Calculated values for crystals of space group R3: band gap, volume per atom and density

Here we turn to 14 crystals of space group R3. Their band gap, volume per atom and density, as listed in the table, come from calculations with LDA performed in SIESTA 5.4.2. With LDA, volumes usually come out a little too small, and densities a little too high as a result.

```
crystal     band gap (eV)  volume per atom (Å³)  density (g/cm³)
Li7NbO6               3.8                 8.934              3.2
InBP2                 0.0                19.354              4.0
Sc3GaO6               4.3                10.814              4.6
VCr3Si4               0.0                11.806              5.6
MgZnGe2O6             3.0                 9.701              5.7
TaBiH2S6              0.0                16.778              5.8
SnSb2O6               1.2                14.583              5.8
AlGa3O6               3.5                 9.229              6.0
Na2TaNbO6             2.6                11.502              6.0
AlGa2InO6             2.7                 9.954              6.3
NaLiBi2O6             0.6                12.441              7.3
Ga3In3WO12            2.2                11.122              7.3
Hg6TeSe5              0.0                29.119              8.2
LiTa2AgO6             2.1                11.084              8.6
```

Broadly speaking, band gap and volume per atom move in opposite directions: the crystals whose band gap is larger mostly show a smaller volume per atom. A comparison of Sc3GaO6 with MgZnGe2O6 runs the other way. With 4.3 eV against 3.0 eV, the band gap of Sc3GaO6 is larger, while its volume per atom, 10.814 Å³ against 9.701 Å³, is larger. Averaged over the 10 crystals that contain oxygen, the band gap is 2.6 eV, whereas the others average 0.0 eV.